Listed below are 11 point defects in crystals that contain ruthenium with their change in volume per atom and density of states near the Fermi level, as computed with PBEsol in VASP 6.6.1.

| crystal | crystal structure | defect | change in volume (%) | DOS within 0.4 eV of the Fermi level (states/eV per atom) |
|---|---|---|---|---|
| ZrTiRuN3 | P3m1 | 8.33% S | 6.154 | 0.3 |
| IrRu | WC type | 8.33% Fe | -0.586 | 0.9 |
| PtRu2 | R32 | 12.5% Ni | -1.208 | 1.1 |
| Sr2TiRuO6 | P4/mmm | 16.7% N | 0.041 | 0.3 |
| PtRu5 | Pmmn | 5% Ni | -0.658 | 1.0 |
| RuWN | P4/nmm | 12.5% C | 0.743 | 0.6 |
| Ru | fcc | Rh-doped, cell of 27 atoms | 0.022 | 1.0 |
| Li2RuSb2 | Cmcm | 12.5% Sn | -0.577 | 0.5 |
| Al2NiRu | P4/mmm | 25% Pd | 0.423 | 0.3 |
| BaRu2As2 | I4/mmm | 10% Cr | 0.088 | 0.5 |
| NiRu2 | P-3m1 | 12.5% Co | -2.401 | 1.3 |

Crystals with a higher density of states near the Fermi level generally have a smaller change in volume per atom. Although RuWN with 12.5% C has a higher density of states near the Fermi level than Sr2TiRuO6 with 16.7% N (0.6 states/eV per atom and 0.3 states/eV per atom), its change in volume per atom of 0.743 % is larger than the 0.041 % of Sr2TiRuO6 with 16.7% N.